Calculated band gaps across crystals that contain selenium

Using PBE in SIESTA, we calculated the band gaps of 10 crystals that contain selenium, and the results are listed below. Unlike the other columns, the mean atomic mass comes straight from the formula rather than from the calculations.

```
crystal,mean atomic mass (u),band gap (eV)
Cd6SnTe6Se (Cm),116.98,0.0
TaSbSe4 (Cmmm),103.10,0.0
SnSe (rock salt),98.84,0.0
ZrHfSe4 (I-4m2),97.60,0.0
Zr3HfSe8 (R-3m),90.33,0.0
Zr3HfSe8 (Pmm2),90.33,0.4
Zn3CdSe4 (P3m1),78.05,1.0
Na2WSe4 (spinel),77.96,1.2
CsBSe3 (P2_1/c),76.13,1.5
MgSnSeS (R3m),63.51,0.6
```

Crystals with a higher mean atomic mass tend to have a smaller band gap, though there are exceptions. Exceptions exist. Take Na2WSe4: its mean atomic mass, 77.96 u, is higher than that of MgSnSeS, 63.51 u. Yet its band gap, 1.2 eV, is larger than that of MgSnSeS, 0.6 eV.